Table of surface energy and mean nearest-neighbour distance for films with (10-10) faces

The table below lists the surface energy and mean nearest-neighbour distance of 19 films with (10-10) faces. All values were calculated with MACE-MPA-0 in MACE.

```
crystal,crystal structure,film,surface energy (J/m²),mean nearest-neighbour distance (Å)
Hf(10-10),hcp,13.9 Å,1.8,3.073
AuPt(10-10),R-3m,4.1 Å,1.2,2.706
CrPtSb2(10-10),P-3m1,3.6 Å,0.7,2.706
YOs2(10-10),P6_3/mmc,4.5 Å,1.9,2.692
MgAlAu2(10-10),P6_3/mmc,7.6 Å,1.1,2.656
Tc(10-10),hcp,7.1 Å,2.7,2.652
Zr3VRu3Si2(10-10),P-62m,5.7 Å,2.4,2.568
Cu(10-10),P6_3/mmc,8.9 Å,1.3,2.536
WP(10-10),wurtzite,5.2 Å,1.2,2.378
LiCl(10-10),wurtzite,6.8 Å,0.2,2.315
CoNi2Si6(10-10),P-3m1,13.2 Å,1.4,2.298
WC(10-10),NiAs type,12.6 Å,3.2,2.173
MoN(10-10),NiAs type,10.0 Å,0.8,2.118
MgZn2Cd3O6(10-10),P31m,10.1 Å,0.6,2.018
HfTi2N3(10-10),P-3m1,5.4 Å,2.6,1.970
BP(10-10),wurtzite,13.8 Å,1.5,1.928
K2Si2Pb2O7(10-10),P-3,9.9 Å,0.4,1.901
AlInCu2O4(10-10),P-3m1,5.3 Å,0.6,1.886
TaSiC2(10-10),P6_3mc,5.6 Å,1.5,1.885
```

The highest surface energy in the table belongs to WC(10-10) (3.2 J/m²). The lowest surface energy belongs to LiCl(10-10) (0.2 J/m²). For these crystals the mean nearest-neighbour distance and the surface energy appear unrelated, at least in any way that is clear from the table. A similar mean nearest-neighbour distance does not guarantee a similar surface energy. For MgAlAu2(10-10) and Tc(10-10) the mean nearest-neighbour distance is 2.656 Å and 2.652 Å, while the surface energy is 1.1 J/m² and 2.7 J/m².